Calculated minimum optical phonon frequency and maximum atomic spin moment of crystals of three elements

Using VASP and PBEsol, we calculated the minimum optical phonon frequency and maximum atomic spin moment for 7 crystals of three elements, and the table shows the results.

```
crystal     structure  min. optical phonon at Γ (cm⁻¹)  max. spin moment of an atom (μB)
CsCrS2           R-3m                               72                               2.9
ErRh3C          Pm-3m                              105                               2.7
In2CoNi        P4/mmm                              114                               0.7
NiCu2Pt         F-43m                              145                               0.3
Mn2CoPt        P4/mmm                              150                               3.4
VPtSi    half-Heusler                              253                               1.0
VNiP     half-Heusler                              264                               1.5
```

Sorting the crystals by maximum atomic spin moment does not bring any clear order to their minimum optical phonon frequencies. No crystal in the table exceeds the minimum optical phonon frequency of VNiP, at 264 cm⁻¹, and none falls below that of CsCrS2, at 72 cm⁻¹.